# Computed bulk modulus, density, longitudinal speed of sound and elastic constant C11 for crystals of space group I-4

So we have 16 crystals of space group I-4. For each, the table shows the bulk modulus, density, longitudinal speed of sound and elastic constant C11, calculated with PET-MAD-S 1.6. The code was UPET 0.3.1.

```
crystal      bulk modulus (GPa)  density (g/cm³)  longitudinal speed of sound (km/s)  C11 (GPa)
Al2HgTe4                     30              5.5                                3.13         45
Li2AlInSe4                   36              4.0                                3.87         50
LiAl2AgTe4                   37              4.7                                3.53         50
AlGaHgSe4                    37              5.6                                3.42         55
MgAg2GeSe4                   47              5.1                                3.58         59
Li2AlInS4                    44              2.8                                5.10         60
LiAl2AgSe4                   46              4.2                                4.13         64
YAlAg2H8                     52              4.5                                3.83         67
CaAlGaSe4                    28              4.0                                3.33         70
LiAl2AgS4                    54              3.0                                5.29         75
ZnCdSnPbAs4                  54              6.1                                3.80         75
Zn5Te4Se                     49              5.6                                3.84         77
ZnCdSn2As4                   56              5.5                                4.07         78
AlPO4                        29              2.2                                5.32         78
ZnCu2GeSe4                   62              5.5                                4.22         84
Al2CuAgS4                    74              3.7                                5.38         96
```

For the longitudinal speed of sound, the two ends are Al2CuAgS4 at 5.38 km/s and Al2HgTe4 at 3.13 km/s. Put the elastic constant C11 next to the longitudinal speed of sound. Mostly, when one goes up, so does the other. The trend isn't perfect. Compare CaAlGaSe4 with Li2AlInSe4. Elastic constant C11: 70 GPa and 50 GPa. Longitudinal speed of sound: 3.33 km/s and 3.87 km/s. So CaAlGaSe4 has the higher elastic constant C11, but its longitudinal speed of sound is lower. One more case is Zn5Te4Se against Li2AlInS4. The elastic constant C11 goes 77 GPa for Zn5Te4Se and 60 GPa for Li2AlInS4. The longitudinal speed of sound goes 3.84 km/s for Zn5Te4Se and 5.10 km/s for Li2AlInS4. So Zn5Te4Se has the higher elastic constant C11, but its longitudinal speed of sound is lower. Follow one element down its group: LiAl2AgS4 5.29 km/s, LiAl2AgSe4 4.13 km/s, LiAl2AgTe4 3.53 km/s. The longitudinal speed of sound decreases at every step.

One thing to keep in mind. These calculations do not tell us whether every one of these crystals can be made. Some exist only on paper.